For 8 crystals of space group C2/m, we calculated the volume per atom, effective electron mass, effective hole mass and density with r2SCAN in the unnamed code, and the results are collected below.

```
crystal    volume per atom (Å³)  electron mass (mₑ)  hole mass (mₑ)  density (g/cm³)
Si                         21.0                 0.3            0.25              2.2
ScAlIn2O6                  11.0                 0.3            1.39              6.0
ScAlGa2O6                  10.1                 0.4            1.20              5.0
Pb2TeO5                    17.6                 0.6            1.48              7.3
Lu2ScAlO6                  11.1                 0.6            1.30              7.8
La2ScAlO6                  12.1                 0.9            1.48              6.1
Y2ScAlO6                   11.3                 1.0            1.08              5.1
La2ScGaO6                  12.5                 1.0            1.26              6.5
```

Of all the entries, Si comes out with the largest volume per atom (21.0 Å³) and ScAlGa2O6 with the smallest volume per atom (10.1 Å³). We see no consistent pattern between the volume per atom and the effective electron mass among these entries. Taking only the 5 crystals that contain aluminium, the mean volume per atom is 11.1 Å³. For the others it is 17.0 Å³. These results say nothing about whether every crystal here can actually be made. Some are known only from calculations.